The table lists the formation energy and volume per atom of 12 crystals of three elements, calculated with PBEsol in GPAW 26.7.0.

\begin{tabular}{lrr}
\hline
crystal & formation energy (eV/atom) & volume per atom (Å³) \\
\hline
Co4Si3Ge (R3) & -0.5918 & 11.0 \\
SrSnP (P4/nmm) & -0.7718 & 27.7 \\
Ir3Te5Se (Cm) & -0.3246 & 22.6 \\
Rb2Pb3Bi (R-3m) & -0.2317 & 35.5 \\
CaAl2Si2 (P4mm) & -0.1414 & 23.4 \\
TiPdSi2 (Pmn2\_1) & -0.5944 & 14.2 \\
Si3GeC4 (P3m1) & -0.0779 & 10.8 \\
VCoSi (half-Heusler) & -0.6046 & 12.9 \\
Lu2AgGe2 (P4/mbm) & -0.7019 & 19.7 \\
Ti3SeS2 (P-6m2) & -1.5058 & 15.0 \\
ZrTiS4 (C2/m) & -1.3363 & 21.1 \\
TaV3B4 (P-1) & -0.8435 & 9.5 \\
\hline
\end{tabular}

Rb2Pb3Bi and TaV3B4 mark the two ends of the range in volume per atom, with 35.5 Å³ and 9.5 Å³. The table shows no clear relation between formation energy and volume per atom. The mean volume per atom is 14.5 Å³ among the 5 crystals that contain silicon and 21.6 Å³ among the others.